Calculated density of states near the Fermi level and defect formation energy of point defects in crystals that contain lithium

We report the density of states near the Fermi level and defect formation energy of 7 point defects in crystals that contain lithium, calculated at the PBE level with GPAW.

| crystal | crystal structure | defect | DOS within 0.4 eV of the Fermi level (states/eV per atom) | defect formation energy (eV) |
|---|---|---|---|---|
| NaLiAg6 | C2/m | Ag-on-Na antisite, cell of 32 atoms | 0.28 | 0.0 |
| Li2AgSn | Heusler | Sn-on-Ag antisite, cell of 32 atoms | 0.34 | 0.0 |
| LiIn2Pt | Heusler | Li vacancy, cell of 31 atoms | 0.27 | 0.3 |
| Li2InPd | F-43m | In-on-Li antisite (next to 4 In and 4 Li), cell of 32 atoms | 0.35 | 0.5 |
| LiPd2Sb | Heusler | Li-on-Sb antisite, cell of 32 atoms | 0.42 | 0.5 |
| Li2Zn | R3m | Li vacancy (site 2 of 2), cell of 26 atoms | 0.39 | 0.6 |
| Li3In | I4/mmm | Li vacancy (site 1 of 2), cell of 31 atoms | 0.40 | 1.0 |

The 3 crystals that contain indium have a mean defect formation energy of 0.6 eV, compared with 0.3 eV for the remainder. A higher density of states near the Fermi level is, for the most part, accompanied by a higher defect formation energy. The Sn-on-Ag antisite in Li2AgSn and the Li vacancy in LiIn2Pt run counter to this tendency. The density of states near the Fermi level of the Sn-on-Ag antisite in Li2AgSn (0.34 states/eV per atom) exceeds that of the Li vacancy in LiIn2Pt (0.27 states/eV per atom), whereas the defect formation energy of the Sn-on-Ag antisite in Li2AgSn (0.0 eV) is lower than that of the Li vacancy in LiIn2Pt (0.3 eV).